### A table of maximum shift of a host atom, outward shift of the neighbours and defect formation energy for zirconium vacancies

This table gathers calculated values of maximum shift of a host atom, outward shift of the neighbours and defect formation energy for 8 zirconium vacancies. The calculations used PET-OMAD-S and were run in UPET 0.3.1.

<table>
<tr><th>crystal</th><th>crystal structure</th><th>defect</th><th>max. shift of a host atom (Å)</th><th>mean outward shift of neighbours (Å)</th><th>defect formation energy (eV)</th></tr>
<tr><td>ZrHfN</td><td>Pmn2_1</td><td>Zr vacancy, cell of 23 atoms</td><td>0.153</td><td>0.13</td><td>3.50</td></tr>
<tr><td>Zr4Al2CN</td><td>P-3m1</td><td>Zr vacancy (next to 3 C), cell of 31 atoms</td><td>0.130</td><td>0.12</td><td>5.38</td></tr>
<tr><td>Zr4HfC2N3</td><td>R3m</td><td>Zr vacancy (site 1 of 4), cell of 29 atoms</td><td>0.115</td><td>0.10</td><td>5.82</td></tr>
<tr><td>ZrN</td><td>I4/mmm</td><td>Zr vacancy, +3% biaxial strain in the (001) plane, cell of 31 atoms</td><td>0.128</td><td>0.09</td><td>3.79</td></tr>
<tr><td>Zr2TiN3</td><td>I4/mmm</td><td>Zr vacancy, cell of 29 atoms</td><td>0.131</td><td>0.07</td><td>3.67</td></tr>
<tr><td>ZrAs2</td><td>Pnma</td><td>Zr vacancy, cell of 23 atoms</td><td>0.184</td><td>-0.02</td><td>4.15</td></tr>
<tr><td>ZrMoSi</td><td>Fmmm</td><td>Zr vacancy, cell of 23 atoms</td><td>1.293</td><td>-0.07</td><td>1.82</td></tr>
<tr><td>ZrSi2</td><td>Cmcm</td><td>Zr vacancy, cell of 29 atoms</td><td>0.172</td><td>-0.10</td><td>1.61</td></tr>
</table>

The defect formation energy and the maximum shift of a host atom broadly move in opposite directions: where the defect formation energy is higher, the maximum shift of a host atom is mostly smaller. The Zr vacancy in ZrAs2 and the Zr vacancy in ZrHfN go against this trend: the Zr vacancy in ZrAs2 has the higher defect formation energy of the two (4.15 eV against 3.50 eV), yet its maximum shift of a host atom is larger (0.184 Å against 0.153 Å). Defect energies are for neutral defects, with atoms exchanged with the pure elements.